**Films with (010) faces that contain molybdenum and their computed work function and surface energy**

The table below lists work function and surface energy for 7 films with (010) faces that contain molybdenum, all calculated with PBE in Quantum ESPRESSO.

| crystal | crystal structure | film | work function (eV) | surface energy (J/m²) |
|---|---|---|---|---|
| MoSiGe(010) | P2_1/m | 6.8 Å | 4.56 | 1.9 |
| WMo3N2(010) | Imm2 | 8.5 Å | 4.00 | 2.0 |
| TiMo4(010) | Fmmm | 4.5 Å | 4.51 | 2.6 |
| NbW2Mo3(010) | Cmm2 | 9.0 Å | 4.59 | 2.9 |
| Ta2WMo2(010) | Cm | 6.8 Å | 4.68 | 2.9 |
| TaWMo(010) | Fmm2 | 6.9 Å | 4.73 | 2.9 |
| VMo4(010) | Fmmm | 6.7 Å | 4.72 | 2.9 |

The largest work function in the table belongs to TaWMo(010) (4.73 eV), the smallest to WMo3N2(010) (4.00 eV). If you compare crystals two at a time, the one with the larger work function mostly also has the higher surface energy. Look at MoSiGe(010) and WMo3N2(010) to see that the rule is not strict: MoSiGe(010) has a larger work function (4.56 eV against 4.00 eV), but a lower surface energy (1.9 J/m² against 2.0 J/m²).